Computed maximum shift of a host atom and maximum gap near the Fermi level for point defects in crystals that contain hafnium

We calculated the maximum shift of a host atom and maximum gap near the Fermi level of 13 point defects in crystals that contain hafnium with PBE, using VASP 6.6.1, and list them in the following table.

| crystal | crystal structure | defect | max. shift of a host atom (Å) | max. gap near the Fermi level (eV) |
|---|---|---|---|---|
| ZrHf3O8 | P-4m2 | Hf vacancy (site 1 of 2), cell of 47 atoms | 0.19 | 3.60 |
| HfO2 | P2_1/c | O interstitial, cell of 25 atoms | 0.68 | 3.51 |
| ZrHfO4 | Pc | O interstitial, cell of 25 atoms | 0.77 | 3.49 |
| Zr2HfTiO8 | P-42m | Hf-on-Zr antisite, cell of 24 atoms | 0.02 | 3.34 |
| ZrHfSi2O8 | I-4m2 | O vacancy (site 2 of 2), cell of 35 atoms | 0.22 | 2.87 |
| HfTiO4 | Pmc2_1 | O vacancy (next to 2 Ti), cell of 23 atoms | 0.20 | 2.68 |
| BaSrHf2O6 | P4/mmm | O vacancy (site 1 of 2), cell of 29 atoms | 0.20 | 2.63 |
| HfTiSi2O8 | Cmmm | O interstitial, cell of 25 atoms | 0.70 | 1.87 |
| HfCdO3 | R32 | Hf-on-Cd antisite, cell of 30 atoms | 0.71 | 1.59 |
| Zr2HfGeS8 | P-42m | S vacancy (3-fold site), cell of 23 atoms | 1.05 | 0.91 |
| HfSn3O8 | P2/m | O vacancy (site 2 of 4), cell of 23 atoms | 0.19 | 0.86 |
| HfTeSe | – | Te-on-Se antisite, sheet, cell of 36 atoms | 0.07 | 0.41 |
| HfSiC2 | R3m | C vacancy (next to 3 Hf and 1 Si), cell of 27 atoms | 0.22 | 0.41 |

The values of maximum shift of a host atom scatter without a clear dependence on maximum gap near the Fermi level. Of all entries, the S vacancy in Zr2HfGeS8 has the largest maximum shift of a host atom, at 1.05 Å, and the Hf-on-Zr antisite in Zr2HfTiO8 the smallest maximum shift of a host atom, at 0.02 Å.